# Work function and density of states near the Fermi level of films with (100) faces that contain gallium from calculation

The work function and density of states near the Fermi level shown in the table for 11 films with (100) faces that contain gallium are not measured but computed, using PBEsol as implemented in Quantum ESPRESSO 7.5.

| crystal | crystal structure | film | work function (eV) | DOS within 0.2 eV of the Fermi level (states/eV per atom) |
|---|---|---|---|---|
| Ti2Ga3Si3(100) | – | 8 Å, Si at the surface | 4.474 | 0.45 |
| GaSb(100) | – | 14 Å, Sb at the surface | 4.343 | 0.44 |
| Ta3Ga2(100) | – | 10 Å, Ga at the surface | 4.459 | 0.67 |
| GaNi2Sb(100) | Pmn2_1 | 3.6 Å | 4.520 | 0.80 |
| TiGaSb(100) | Fdd2 | 7.9 Å | 4.186 | 0.85 |
| V2Ga5(100) | P4/mbm | 8.9 Å | 4.393 | 0.83 |
| GaIn4Te5(100) | C2/m | 12.4 Å | 4.318 | 0.38 |
| TiGa3(100) | – | 8 Å, Ga at the surface | 4.435 | 0.73 |
| AlGa2Sb2As(100) | I-4m2 | 5.3 Å | 4.362 | 0.33 |
| Ta9Ga4Cd2(100) | – | 10 Å, Cd at the surface | 4.463 | 0.79 |
| Ti2Ga3Ge3(100) | – | 8 Å, Ge at the surface | 4.295 | 0.48 |

The work function does not appear to follow the density of states near the Fermi level in any clear way for these crystals. The work function ranges from 4.186 eV for TiGaSb(100) up to 4.520 eV for GaNi2Sb(100), so these two crystals mark the smallest and the largest work function in the table.